### Calculated effective electron mass, effective hole mass and minimum direct gap for crystals that contain sulfur

For 18 crystals that contain sulfur, the effective electron mass, effective hole mass and minimum direct gap were computed at the GLLB-SC level with GPAW. The table gives the results. The crystal structures had been relaxed with PBE+D3(BJ) before these calculations. The mean atomic mass listed here is derived from the formula rather than calculated.

| crystal | structure | electron mass (mₑ) | hole mass (mₑ) | mean atomic mass (u) | minimum direct gap (eV) |
|---|---|---|---|---|---|
| Bi2Sb2Te4SeS | Cm | 0.17 | 0.110 | 128 | 0.7 |
| Sn3Se5S | R3 | 0.30 | 0.711 | 87 | 1.4 |
| PtSn2Se4S2 | Cm | 0.35 | 0.384 | 90 | 1.2 |
| WMoSe3S | P3m1 | 0.51 | 0.874 | 91 | 1.8 |
| WS2 | P6_3/mmc | 0.52 | 0.660 | 83 | 2.2 |
| Mo4Te3Se2S3 | Pm | 0.55 | 1.492 | 85 | 1.2 |
| MoSeS | R3m | 0.57 | 0.751 | 69 | 1.9 |
| ZrHfSe2S2 | P3m1 | 0.58 | 0.396 | 82 | 2.0 |
| WMo3S8 | P-6m2 | 0.60 | 0.729 | 61 | 1.9 |
| Zr2SeS3 | P3m1 | 0.62 | 0.372 | 60 | 1.9 |
| ZrHf3S8 | P-3m1 | 0.64 | 0.724 | 74 | 1.8 |
| ZrPtS4 | P3m1 | 0.64 | 0.976 | 69 | 1.8 |
| HfS3 | P2_1/m | 0.65 | 0.711 | 69 | 2.1 |
| W2Mo2Se3S5 | Pm | 0.65 | 0.811 | 80 | 1.6 |
| ZrHfS4 | P-3m1 | 0.66 | 0.726 | 66 | 2.5 |
| Mo2SeS3 | P-3m1 | 0.71 | 0.869 | 61 | 1.8 |
| ZrTiS4 | P3m1 | 1.00 | 0.677 | 45 | 1.1 |
| TiSn4S10 | P-3m1 | 1.02 | 1.532 | 56 | 1.3 |

Of all entries, TiSn4S10 has the largest effective electron mass, 1.02 mₑ, and Bi2Sb2Te4SeS the smallest, 0.17 mₑ. The effective electron mass and the mean atomic mass tend to move in opposite directions. Where the effective electron mass is larger, the mean atomic mass is mostly lower.

Compare W2Mo2Se3S5 and WMo3S8: the effective electron mass is 0.65 mₑ for W2Mo2Se3S5 and 0.60 mₑ for WMo3S8, while the mean atomic mass is 80 u and 61 u. Against the tendency, the mean atomic mass of W2Mo2Se3S5 is higher. A further exception is HfS3: its effective electron mass of 0.65 mₑ is larger than the 0.62 mₑ of Zr2SeS3, yet its mean atomic mass (69 u) is higher than that of Zr2SeS3 (60 u).